# Computed elastic constant C12 and volume per atom of selected crystals of two elements

For 9 crystals of two elements, the elastic constant C12 and volume per atom were calculated with LDA using the unnamed code. The results are given in the table. Unlike the other columns, the mean atomic mass was derived from the formula.

| crystal | structure | C12 (GPa) | mean atomic mass (u) | volume per atom (Å³) |
|---|---|---|---|---|
| PbS | rock salt | 16 | 119.63 | 24.95 |
| Cu4Pt | R-3m | 150 | 89.85 | 11.94 |
| GeSe | rock salt | 7 | 75.80 | 20.99 |
| TiNi5 | F-43m | 171 | 56.89 | 10.95 |
| LiPd7 | Fm-3m | 172 | 93.99 | 13.81 |
| MnPt | CsCl type | 242 | 125.01 | 14.06 |
| CoPt7 | Fm-3m | 248 | 178.06 | 14.31 |
| ZnAg | P4/mmm | 133 | 86.62 | 14.56 |
| Sc4C3 | R-3m | 113 | 30.84 | 15.23 |

A larger volume per atom is mostly accompanied by a lower elastic constant C12 in this table. One deviation concerns CoPt7 and Cu4Pt: with 14.31 Å³ against 11.94 Å³, CoPt7 has the larger volume per atom, yet its elastic constant C12, 248 GPa, is higher than the 150 GPa of Cu4Pt. The same deviation occurs for MnPt relative to TiNi5. The larger volume per atom belongs to MnPt (14.06 Å³ vs. 10.95 Å³), but its elastic constant C12 is higher (242 GPa vs. 171 GPa). A similar volume per atom does not imply a similar elastic constant C12, as seen for CoPt7 (14.31 Å³, 248 GPa) and ZnAg (14.56 Å³, 133 GPa). Of the crystals in the table, CoPt7 has the highest elastic constant C12 (248 GPa) and GeSe the lowest elastic constant C12 (7 GPa). LDA commonly underestimates volumes by a small amount, which raises the calculated densities slightly.